Crystals of the CsCl type that contain rhodium compared by transverse speed of sound, mean nearest-neighbour distance and longitudinal speed of sound

What follows is a table of 7 crystals of the CsCl type that contain rhodium. For each, the transverse speed of sound, mean nearest-neighbour distance and longitudinal speed of sound come from calculations with PBEsol, carried out in VASP.

```
crystal  transverse speed of sound (km/s)  mean nearest-neighbour distance (Å)  longitudinal speed of sound (km/s)
BeRh                                3.585                               2.3845                                 6.5
MnRh                                3.123                               2.5873                                 5.8
MgRh                                2.971                               2.6701                                 5.5
FeRh                                2.921                               2.5671                                 5.8
ZnRh                                2.802                               2.5768                                 5.4
GaRh                                2.441                               2.5944                                 5.3
YRh                                 2.128                               2.9285                                 4.6
```

No crystal here exceeds YRh in mean nearest-neighbour distance, which reaches 2.9285 Å, and none falls below BeRh, at 2.3845 Å. As a rule of thumb, the mean nearest-neighbour distance runs against the longitudinal speed of sound here. A crystal whose longitudinal speed of sound is higher mostly has a mean nearest-neighbour distance that is smaller. The tendency does not hold everywhere. Compared with ZnRh, MnRh has a higher longitudinal speed of sound (5.8 km/s against 5.4 km/s) but a larger mean nearest-neighbour distance (2.5873 Å against 2.5768 Å).